Using VASP 6.6.1 with LDA, we calculated the elastic constant C33 and transverse speed of sound of 9 crystals that contain strontium. The table summarises these values.

| crystal | C33 (GPa) | transverse speed of sound (km/s) |
|---|---|---|
| SrO (NiAs type) | 250.72 | 3.1 |
| SrAgAs (P6_3/mmc) | 72.44 | 2.4 |
| Sr2HfTiO6 (P4mm) | 259.98 | 3.8 |
| SrCaS2 (R-3m) | 103.94 | 3.5 |
| Sr2NCl (R-3m) | 102.21 | 2.9 |
| SrMgO2 (R-3m) | 260.56 | 3.7 |
| SrCaO2 (R-3m) | 206.48 | 4.0 |
| SrClF (P4/nmm) | 92.81 | 2.7 |
| Sr2ZrPbO6 (P4/mmm) | 314.49 | 3.5 |

Crystals with a higher elastic constant C33 mostly have a higher transverse speed of sound as well, although this is a tendency rather than a strict rule. An exception appears with Sr2ZrPbO6 and SrCaO2. The transverse speed of sound of Sr2ZrPbO6 is lower (3.5 km/s, against 4.0 km/s for SrCaO2), even though Sr2ZrPbO6 has the higher elastic constant C33 (314.49 GPa, against 206.48 GPa). Among these crystals, SrCaO2 has the highest transverse speed of sound, at 4.0 km/s, and SrAgAs the lowest transverse speed of sound, at 2.4 km/s.